The table below collects the calculated band gap and effective electron mass of 7 crystals that contain bismuth, obtained with LDA in FLEUR MaX-R8.1. Before these calculations, the structures were relaxed with another method, r2SCAN+D3(BJ).

| crystal | structure | band gap (eV) | electron mass (mₑ) |
|---|---|---|---|
| Bi2Te3 | R-3m | 0.3 | 0.090 |
| BiSbTeSe2 | R3m | 0.5 | 0.120 |
| BiTeF | P6_3mc | 1.0 | 0.265 |
| BiTeI | P3m1 | 1.1 | 0.274 |
| BiSeI | Pnma | 1.4 | 0.261 |
| BiSI | Pnma | 1.6 | 0.305 |
| BiBrO | P4/nmm | 2.0 | 0.380 |

Broadly, the band gap and the effective electron mass move in the same direction: the larger the one, the larger the other, with some exceptions. One exception is BiSeI: its band gap is larger than that of BiTeF (1.4 eV against 1.0 eV), yet its effective electron mass, 0.261 mₑ, is smaller than that of BiTeF, 0.265 mₑ. The effective electron mass ranges from 0.090 mₑ for Bi2Te3 to 0.380 mₑ for BiBrO. Among the 4 crystals that contain tellurium, the mean effective electron mass is 0.187 mₑ, compared with 0.315 mₑ for the remaining ones.